**Crystals that contain silicon, calculated band gaps**

The following table gives band gaps for 9 crystals that contain silicon. These are calculated values, obtained with VASP 6.6.1 at the LDA level. Relaxed structures from PBE+D3(BJ) served as the starting point for these calculations. The mean atomic mass is derived from the formula, not from the calculations.

```json
[
  {"crystal": "ZrHfSi2O8", "structure": "C2/m", "mean atomic mass (u)": 37.8, "band gap (eV)": 2.5},
  {"crystal": "SiS2", "structure": "Ibam", "mean atomic mass (u)": 30.7, "band gap (eV)": 2.4},
  {"crystal": "SiSeS", "structure": "Ima2", "mean atomic mass (u)": 46.4, "band gap (eV)": 1.9},
  {"crystal": "SiSeS", "structure": "P3m1", "mean atomic mass (u)": 46.4, "band gap (eV)": 0.5},
  {"crystal": "SiGe5P6", "structure": "Cm", "mean atomic mass (u)": 48.1, "band gap (eV)": 0.2},
  {"crystal": "SiSn2O2", "structure": "I-4m2", "mean atomic mass (u)": 59.5, "band gap (eV)": 0.0},
  {"crystal": "HfSi2Te8C", "structure": "P3m1", "mean atomic mass (u)": 105.6, "band gap (eV)": 0.0},
  {"crystal": "HfWSi2O8", "structure": "C2/m", "mean atomic mass (u)": 45.5, "band gap (eV)": 0.0},
  {"crystal": "Si2SnTe8C", "structure": "P3m1", "mean atomic mass (u)": 100.6, "band gap (eV)": 0.0}
]
```

A larger band gap tends to go with a lower mean atomic mass, although not in every case. SiGe5P6 and HfWSi2O8 are an exception: the band gap of SiGe5P6 is larger (0.2 eV against 0.0 eV), but its mean atomic mass of 48.1 u is higher than that of HfWSi2O8 (45.5 u).